### Calculated density, formation energy and mean nearest-neighbour distance of crystals of space group Amm2

The following table gives calculated density, formation energy and mean nearest-neighbour distance for 18 crystals of space group Amm2. The calculations used PBEsol as implemented in VASP 6.6.1. The mean atomic mass is determined by the formula and is independent of the calculations.

| crystal | mean atomic mass (u) | density (g/cm³) | formation energy (eV/atom) | mean nearest-neighbour distance (Å) |
|---|---|---|---|---|
| Fe2Ni2Pd3Pt | 92.93 | 11.87 | −0.0751 | 2.5732 |
| Zr3Cu2Au2Pb2 | 134.34 | 11.73 | −0.2188 | 2.6360 |
| MnWB2 | 65.10 | 11.63 | −0.4667 | 2.0285 |
| TaNb2N3 | 68.13 | 10.62 | −1.3733 | 2.2098 |
| Zn3GaNi3Bi | 81.37 | 9.33 | 0.0194 | 2.4996 |
| Nb2Ru3MoSi3 | 74.36 | 8.66 | −0.5981 | 2.4891 |
| ZrHf2TiO8 | 52.01 | 8.13 | −3.4430 | 2.0006 |
| ZrHfNb2O8 | 48.63 | 7.61 | −3.0147 | 2.0520 |
| CdAu2GeSe4 | 111.86 | 7.20 | −0.0959 | 2.5035 |
| SnPbPF | 93.97 | 7.00 | −0.6148 | 2.6141 |
| Zn3HgTe4 | 113.39 | 6.38 | −0.3224 | 2.6521 |
| La2YAlO6 | 48.97 | 5.81 | −3.4113 | 2.1172 |
| In4SbAs2P | 95.23 | 5.44 | −0.1344 | 2.6171 |
| ZnCd3Se3S | 83.95 | 5.40 | −0.5720 | 2.5122 |
| CsNbO3 | 54.76 | 5.35 | −2.4821 | 2.0648 |
| SrTiSi2Sn2 | 71.51 | 5.34 | −0.0415 | 2.7958 |
| MoPN3 | 33.79 | 4.24 | −0.4542 | 1.7070 |
| Sc2AlGaAs4 | 60.79 | 3.98 | −0.5138 | 2.5116 |

The mean nearest-neighbour distance is largest for SrTiSi2Sn2, with 2.7958 Å, and smallest for MoPN3, with 1.7070 Å. The mean nearest-neighbour distance and the mean atomic mass tend to rise together in this table. One departure from the trend concerns SrTiSi2Sn2 and CdAu2GeSe4. The mean nearest-neighbour distance is 2.7958 Å for SrTiSi2Sn2 and 2.5035 Å for CdAu2GeSe4, while the mean atomic mass is 71.51 u and 111.86 u respectively, so the mean atomic mass of SrTiSi2Sn2 is lower.